Densities of states near the Fermi level computed for crystals of two elements

Calculated quantities: densities of states near the Fermi level. Set: 13 crystals of two elements. Method: r2SCAN+rVV10. Program: VASP 6.6.1. Structures used in these calculations had been relaxed with PBE. Unlike the other quantities, the mean atomic mass requires no calculation of the crystal. It is fixed by the formula.

```
crystal	mean atomic mass (u)	DOS within 0.2 eV of the Fermi level (states/eV per atom)
ZrN (NiAs type)	52.62	0.3
TaN (WC type)	97.48	0.0
YS (rock salt)	60.48	0.4
LaNi2 (cubic Laves)	85.43	0.5
PtGe (Pnma)	133.86	0.2
CoPt (CsCl type)	127.01	0.8
VSi2 (P6_222)	35.70	0.5
PdF2 (P4_2/mnm)	48.14	0.8
BaSi2 (I4_1/amd)	64.50	0.3
Nb3Ge (Pm-3n)	87.84	1.3
NbGe2 (P6_222)	79.39	0.4
Nb3Ga (Pm-3n)	87.11	1.4
MoGe2 (I4/mmm)	80.40	0.2
```

Of all entries, Nb3Ga has the highest density of states near the Fermi level, 1.4 states/eV per atom, and TaN the lowest, 0.0 states/eV per atom. Sorting the entries by mean atomic mass does not produce any recognizable order in density of states near the Fermi level. Averaged over the 3 crystals that contain niobium, the density of states near the Fermi level is 1.0 states/eV per atom. Averaged over the rest, it is 0.4 states/eV per atom.